For 8 crystals of space group P2_1/m, the table gives the densities of states near the Fermi level as calculated in VASP at the PW91 level. All structures had been relaxed beforehand with PBEsol. No calculation is needed for the mean atomic mass, since the formula determines it.

```
crystal  DOS within 0.2 eV of the Fermi level (states/eV per atom)  mean atomic mass (u)
AgMo                                                          0.54                   102
MnCoB2                                                        0.69                    34
CoNiB2                                                        0.49                    35
CoPtB2                                                        0.51                    69
FeCoB2                                                        0.68                    34
PdPtSi2                                                       0.24                    89
CuAg2Sn                                                       0.25                    99
Pd3Ir                                                         1.55                   128
```

Sorting the rows by mean atomic mass leaves the density of states near the Fermi level without any recognisable pattern. The density of states near the Fermi level is highest for Pd3Ir, at 1.55 states/eV per atom, and lowest for PdPtSi2, at 0.24 states/eV per atom.